## Crystals that contain nitrogen and their calculated volume per atom and minimum direct gap

For this numerical experiment the volume per atom and minimum direct gap of 12 crystals that contain nitrogen were calculated with MS2, using VASP 6.6.1, and the results are collected in the following table. The mean atomic mass listed for each crystal follows from its formula alone and does not come from the calculations.

| crystal | volume per atom (Å³) | mean atomic mass (u) | minimum direct gap (eV) |
|---|---|---|---|
| GaAl3N4 (P-43m) | 10.6 | 25.84 | 3.73 |
| Sr2CrN3 (P-1) | 15.6 | 44.88 | 1.23 |
| ScIn3N4 (P3m1) | 15.4 | 55.68 | 0.54 |
| ScGaN2 (Pmmn) | 10.5 | 35.67 | 1.89 |
| ScAl2N3 (P3m1) | 11.8 | 23.49 | 3.19 |
| TiSiN2O (Cc) | 14.1 | 23.99 | 2.75 |
| MgGeN2 (P3m1) | 12.0 | 31.24 | 0.33 |
| ScIn3N4 (Pm-3m) | 12.3 | 55.68 | 0.88 |
| ScAl3N4 (P3m1) | 11.4 | 22.74 | 3.18 |
| Zr2SN2 (P-3m1) | 14.5 | 48.50 | 1.88 |
| ScN (zinc blende) | 14.7 | 29.48 | 2.62 |
| GaBPN (Pmn2_1) | 11.6 | 31.38 | 2.01 |

Within the table, GaAl3N4 has the largest minimum direct gap, at 3.73 eV, while MgGeN2 has the smallest, at 0.33 eV. As a rule, though not without exceptions, the crystals with a higher mean atomic mass are those with a smaller minimum direct gap.

Not all crystals follow the trend, as Zr2SN2 and MgGeN2 show. The mean atomic mass is higher for Zr2SN2 (48.50 u versus 31.24 u), but the minimum direct gap of Zr2SN2, 1.88 eV, is larger than that of MgGeN2, 0.33 eV. The same kind of deviation also occurs for GaAl3N4 relative to ScAl3N4, where a higher mean atomic mass (25.84 u versus 22.74 u) is accompanied by a minimum direct gap that is larger (3.73 eV versus 3.18 eV). Averaged over the 3 crystals that contain aluminium, the minimum direct gap comes to 3.37 eV, compared with 1.57 eV for the others.